Using Quantum ESPRESSO 7.5 with r2SCAN, I obtained minimum direct gaps for 14 crystals that contain fluorine. These are listed in the table. The geometries had been relaxed with PBE before I ran these calculations. The mean atomic mass is given by the formula and was not part of the calculations.

```
crystal          minimum direct gap (eV)  mean atomic mass (u)
RhF3 (R-3c)                        1.282                  40.0
Li2AgF3 (P-3m1)                    2.783                  29.8
MgCd3F8 (Immm)                     4.192                  42.8
ZnF2 (rutile)                      4.466                  34.5
MgZn3F8 (Immm)                     5.163                  31.0
Ca3ZnF8 (Cmmm)                     5.960                  28.1
KF (rock salt)                     6.584                  29.0
BaCaF4 (P4/mmm)                    7.025                  42.2
SrF2 (fluorite)                    7.506                  41.9
Li2ZrF6 (P-31m)                    7.545                  24.3
MgF2 (fluorite)                    7.729                  20.8
CaF2 (fluorite)                    8.044                  26.0
SrBPF10 (P-62m)                    8.130                  24.6
BeF2 (rutile)                      9.797                  15.7
```

The minimum direct gap and the mean atomic mass tend to move in opposite directions: a larger minimum direct gap usually comes with a lower mean atomic mass. This does not hold for BaCaF4 and Li2AgF3. Although BaCaF4 has the larger minimum direct gap (7.025 eV against 2.783 eV), its mean atomic mass of 42.2 u is higher than that of Li2AgF3, 29.8 u.